**Crystals that contain zirconium and their elastic constant C33, bulk modulus and maximum zone-centre phonon frequency without LO shift**

Here we look at 8 crystals that contain zirconium. For each one, PET-OMat-S calculations in UPET gave the elastic constant C33, bulk modulus and maximum zone-centre phonon frequency without LO shift shown in the table.

| crystal | C33 (GPa) | bulk modulus (GPa) | max. phonon at Γ, no LO shift (cm⁻¹) |
|---|---|---|---|
| ZrMoN2 (P-3m1) | 514 | 259 | 531 |
| Zr3Hf2C5 (R-3m) | 423 | 225 | 664 |
| Zr4HfN5 (R-3m) | 372 | 239 | 511 |
| Zr2Hf2N3 (R3m) | 369 | 194 | 531 |
| ZrFe6Ge4 (R-3m) | 276 | 134 | 310 |
| Zr2PC (P-3m1) | 233 | 161 | 498 |
| Zr6GaSn (P-6m2) | 166 | 96 | 209 |
| Zr3Ag4Ge2 (P-62m) | 145 | 114 | 212 |

- There is a clear tendency in the table. Crystals whose bulk modulus is higher usually have an elastic constant C33 that is higher.
- One pair that goes against it is Zr4HfN5 (bulk modulus 239 GPa, elastic constant C33 372 GPa) and Zr3Hf2C5 (bulk modulus 225 GPa, elastic constant C33 423 GPa). Zr4HfN5 has the higher bulk modulus, yet its elastic constant C33 is lower.
- Mean elastic constant C33: 418 GPa for the 3 crystals that contain nitrogen, 249 GPa for all others.
- The highest elastic constant C33 in the table belongs to ZrMoN2 (514 GPa), the lowest to Zr3Ag4Ge2 (145 GPa).